**Results for crystals that contain sulfur: shear modulus and density**

PET-OMAD-S calculations in UPET gave the shear modulus and density listed here for 9 crystals that contain sulfur.

```
crystal               shear modulus (GPa)  density (g/cm³)
Mg2HgSe2S (Cmc2_1)                     13            4.722
HgS (P6_3mc)                           13            7.629
MgCd2SeS2 (P3m1)                       16            4.319
NbAu3Se2S2 (Cmm2)                      19            7.150
Zn3Hg3Se2S4 (P1)                       22            6.499
Zn3Cd3SeS5 (Cm)                        23            4.772
Ca3SiS (Pm-3m)                         31            2.154
Mg4Te2SeS (I4/mmm)                     33            4.291
LiCuS (half-Heusler)                   45            4.157
```

In most pairs of crystals, the one with the higher shear modulus had the lower density. The comparison of NbAu3Se2S2 with Mg2HgSe2S ran the other way. With 19 GPa against 13 GPa, NbAu3Se2S2 had the higher shear modulus, yet its density of 7.150 g/cm³ was higher than the 4.722 g/cm³ of Mg2HgSe2S. The 3 crystals that contain mercury had a mean shear modulus of 16 GPa, the others one of 28 GPa.